# Band gap and ionisation energy calculated for films with (11-20) faces that contain arsenic

Calculations with PBEsol in VASP give the band gap and ionisation energy of the 8 films with (11-20) faces that contain arsenic listed in the table below. All crystal structures were first relaxed with a different method, namely PBE, and then used in these calculations.

| crystal | crystal structure | film | band gap (eV) | ionisation energy (eV) |
|---|---|---|---|---|
| AlGaSbAs(11-20) | P3m1 | 4.2 Å | 1.599 | 5.39 |
| In5AsP4(11-20) | R3m | 8.5 Å | 1.083 | 5.18 |
| Ga2AsP(11-20) | P3m1 | 5.9 Å | 0.903 | 5.48 |
| GaAlAs2(11-20) | R3m | 10.2 Å | 0.770 | 5.16 |
| GaInSbAs(11-20) | P3m1 | 6.6 Å | 0.719 | 5.07 |
| Li3As(11-20) | P6/mmm | 6.8 Å | 0.634 | 3.98 |
| AlInSbAs(11-20) | R3m | 6.5 Å | 0.208 | 4.98 |
| ZnSiAsP(11-20) | R3m | 7.8 Å | 0.146 | 4.99 |

The ionisation energy spans a range from 3.98 eV for Li3As(11-20) up to 5.48 eV for Ga2AsP(11-20). A higher ionisation energy mostly goes together with a larger band gap in this table, although some crystals depart from this. ZnSiAsP(11-20) is an exception: its ionisation energy is higher than that of Li3As(11-20) (4.99 eV against 3.98 eV), yet its band gap is smaller, 0.146 eV against 0.634 eV.